This table holds the mean nearest-neighbour distance and band gap for 8 crystals that contain oxygen. None of it is measured: the numbers were computed with PBE, using CP2K 2026.2.

```
crystal    structure  mean nearest-neighbour distance (Å)  band gap (eV)
Rb4SnO4          P-1                                 2.39          2.051
SrZrSO2       P4/mmm                                 2.37          1.936
BaCaZr2O6       Cmmm                                 2.23          3.098
Ca2TaBiO6     P2_1/c                                 2.12          0.686
Rb2TaNbO6       I4mm                                 2.10          1.821
HfTi3O8         C2/m                                 1.97          1.871
Li2AlCoO4       C2/m                                 1.96          1.260
SiGePb2O8       Cmm2                                 1.92          0.000
```

No crystal in the table has a band gap above that of BaCaZr2O6 (3.098 eV) or below that of SiGePb2O8 (0.000 eV). If you sort by mean nearest-neighbour distance, you will see the band gap climb along with it for most of the crystals, though not for every one. Take Ca2TaBiO6 (mean nearest-neighbour distance 2.12 Å, band gap 0.686 eV) and HfTi3O8 (mean nearest-neighbour distance 1.97 Å, band gap 1.871 eV). The first has the larger mean nearest-neighbour distance, but its band gap is smaller, which goes against the trend. Expect band gaps from PBE to be smaller than measured ones in most cases.